For 10 crystals of three elements, the density, volume per atom and band gap were calculated with PBEsol0, using VASP 6.6.1, and the results are collected in the following table. Unlike the other quantities, the mean atomic mass is not calculated but derived from the chemical formula.

```
crystal  structure  density (g/cm³)  volume per atom (Å³)  mean atomic mass (u)  band gap (eV)
In6AsN5       P31m              6.9                16.670                    69          1.071
B2AsN        P-4m2              4.9                 9.284                    28          1.253
B4As3N       P-43m              5.2                11.203                    35          1.637
B4AsN3       P-43m              4.4                 7.544                    20          2.249
MgCd3S4      P-43m              4.2                23.997                    61          3.263
Sc6AsN5       P31m              3.7                15.477                    35          3.422
Mg2CdO3     I4/mmm              5.4                10.622                    35          3.450
Mg3CdS4      P-43m              2.9                22.794                    39          4.415
Al6AsN5       P31m              3.6                11.688                    26          4.741
CaPbF4      P4/mmm              6.0                15.004                    54          6.398
```

As a rule, though with some exceptions, the crystals with a higher mean atomic mass are also those with a larger volume per atom. One departure concerns Mg2CdO3 and Al6AsN5. With a mean atomic mass of 35 u, Mg2CdO3 exceeds Al6AsN5 (26 u), while its volume per atom, at 10.622 Å³, is smaller than that of Al6AsN5, at 11.688 Å³. The mean volume per atom is 9.344 Å³ among the 3 crystals that contain boron and 16.607 Å³ among those that do not.